Below are 8 crystals of space group R3 with their mean nearest-neighbour distance and band gap. The values come from PBEsol calculations in Quantum ESPRESSO 7.5.

| crystal | mean nearest-neighbour distance (Å) | band gap (eV) |
|---|---|---|
| Li4TaNb3O12 | 1.923 | 3.5 |
| HfZn2SnO6 | 1.998 | 2.7 |
| CdPO3 | 1.693 | 1.3 |
| Cd2GeSnO6 | 1.983 | 0.9 |
| V3NiSi4 | 2.376 | 0.0 |
| Ga3AsN2 | 2.045 | 0.0 |
| Fe3PdIr3 | 2.576 | 0.0 |
| Co7NiSi8 | 2.301 | 0.0 |

The band gap tends to fall as the mean nearest-neighbour distance rises. Compare Li4TaNb3O12 with CdPO3: the mean nearest-neighbour distance is 1.923 Å and 1.693 Å respectively, so Li4TaNb3O12 has the larger mean nearest-neighbour distance, yet its band gap is larger (3.5 eV against 1.3 eV). HfZn2SnO6 (1.998 Å) and Cd2GeSnO6 (1.983 Å) are close in mean nearest-neighbour distance. Their band gaps, 2.7 eV and 0.9 eV, are not. Splitting the table, the 4 crystals that contain oxygen average 2.1 eV in band gap, while the others average 0.0 eV.

As is usual for PBEsol, the band gaps here are likely to be smaller than measured ones. Whether each of these crystals can be made is not something such calculations reveal, and some are known only on paper.